The values in this table were calculated, not taken from elsewhere: formation energy and effective hole mass for 9 crystals that contain indium, from rev-vdW-DF2 runs in VASP.

```
crystal      structure  formation energy (eV/atom)  hole mass (mₑ)
InGe2SbS5         P3m1                     -0.4376           1.223
InBN2             Aem2                     -0.3505           1.138
ScInH2F2           R3m                     -1.5581           0.613
Ga3InS4             Cm                     -0.6873           0.334
Al5In3Se8           Cm                     -0.6463           0.306
AlIn7S8             Cm                     -0.6471           0.285
In2TeSe           C2/m                     -0.3671           0.217
Ga3In3Se4S2         Cm                     -0.5454           0.196
AlIn7Se8            Cm                     -0.5103           0.131
```

The formation energy did not follow the effective hole mass in any clear way here. The lowest formation energy belonged to ScInH2F2 (-1.5581 eV/atom) and the highest formation energy to InBN2 (-0.3505 eV/atom).